### Calculated minimum direct gap and density for a set of crystals that contain antimony

The table below lists the minimum direct gap and density of 9 crystals that contain antimony, calculated with PBEsol in GPAW.

| crystal | minimum direct gap (eV) | density (g/cm³) |
|---|---|---|
| Zr2Co2SbAs (R3m) | 1.11 | 8.0 |
| CuSbSeO (R3m) | 1.04 | 6.4 |
| Al2BiSb (R3m) | 0.48 | 5.2 |
| Al2GaIn2Sb5 (Imm2) | 0.38 | 5.2 |
| AlIn2Sb2P (I-4m2) | 0.25 | 5.0 |
| Al4BiSbP2 (Pmm2) | 0.24 | 4.2 |
| Ca3SbPO8 (R3m) | 3.23 | 4.0 |
| Al3Sb2P (I-4m2) | 0.81 | 3.8 |
| CsRbTlSbCl6 (F-43m) | 1.10 | 3.6 |

The minimum direct gap and the density appear to vary independently here. With almost equal minimum direct gap, 1.11 eV for Zr2Co2SbAs and 1.10 eV for CsRbTlSbCl6, the two crystals still differ clearly in density: 8.0 g/cm³ and 3.6 g/cm³. At the two ends of the density range stand Zr2Co2SbAs, at the top with 8.0 g/cm³, and CsRbTlSbCl6, at the bottom with 3.6 g/cm³. These results say nothing about whether each crystal can be made, and some of them exist only on paper.